For 16 films with (110) faces, the table gives the work function and density of states near the Fermi level as calculated with RPBE in VASP 6.6.1. The structures come from an earlier relaxation with PBEsol.

```
crystal           crystal structure    film  work function (eV)  DOS within 0.2 eV of the Fermi level (states/eV per atom)
ScVAl2(110)                    Pmmm   6.9 Å               3.757                                                        1.3
Mg2CdAu(110)                Heusler   7.1 Å               3.892                                                        0.4
ZrTiS2(110)                    P4mm   4.9 Å               3.194                                                        0.7
ZnNi(110)                    P4/mmm   5.7 Å               4.372                                                        0.4
ScN(110)                  rock salt   4.7 Å               3.103                                                        0.3
TiTaSi4(110)                   F222   8.3 Å               4.095                                                        0.5
Ti2Al3Co(110)                  P4mm   8.2 Å               4.018                                                        0.9
SrZn2Ag(110)                 P4/mmm   7.3 Å               2.909                                                        0.6
LaAu(110)                 CsCl type  15.8 Å               2.615                                                        1.0
ScAl(110)                 CsCl type  21.3 Å               3.567                                                        0.5
TaC(110)                  rock salt   7.9 Å               3.821                                                        0.4
TiAlCoRh(110)                  P4mm   4.2 Å               4.423                                                        0.8
Ti3Co2NiSi3(110)               Amm2   6.9 Å               4.014                                                        0.9
Fe(110)                         bcc   9.9 Å               4.647                                                        1.1
Al2CoIr(110)                Heusler  16.5 Å               4.781                                                        0.4
Al2CoNi(110)                 P4/mmm   4.0 Å               4.617                                                        0.8
```

Across the table, the work function and the density of states near the Fermi level vary without a clear pattern between them. Of all entries, ScVAl2(110) shows the highest density of states near the Fermi level (1.3 states/eV per atom), while ScN(110) shows the lowest density of states near the Fermi level (0.3 states/eV per atom).